This table covers 6 point defects in crystals that contain magnesium. For each, it gives the maximum gap near the Fermi level and maximum atomic spin moment, calculated with revPBE in SIESTA 5.4.2. The crystal structures were relaxed with LDA beforehand.

```
crystal    crystal structure                                      defect  max. gap near the Fermi level (eV)  max. spin moment of an atom (μB)
MgZnO2                  R-3m                  Ni-doped, cell of 28 atoms                               1.999                              1.55
Mg2SiSnN4                I-4  Mg vacancy (site 1 of 2), cell of 31 atoms                               1.218                              0.48
MgSiO3                  C2/m                   N-doped, cell of 30 atoms                               3.429                              0.67
Mg2TiGeO6                 R3                  Bi-doped, cell of 40 atoms                               1.550                              0.19
Mg4Se3S                  R3m  Mg vacancy (site 2 of 4), cell of 31 atoms                               2.273                              0.54
MgTiBi2O6                 R3  Bi vacancy (site 2 of 2), cell of 29 atoms                               1.886                              0.22
```

In most cases, a larger maximum atomic spin moment goes with a larger maximum gap near the Fermi level. Ni-doped MgZnO2 and N-doped MgSiO3 go against this trend. The maximum atomic spin moment of Ni-doped MgZnO2 is larger (1.55 μB against 0.67 μB). Yet its maximum gap near the Fermi level is smaller: 1.999 eV against 3.429 eV.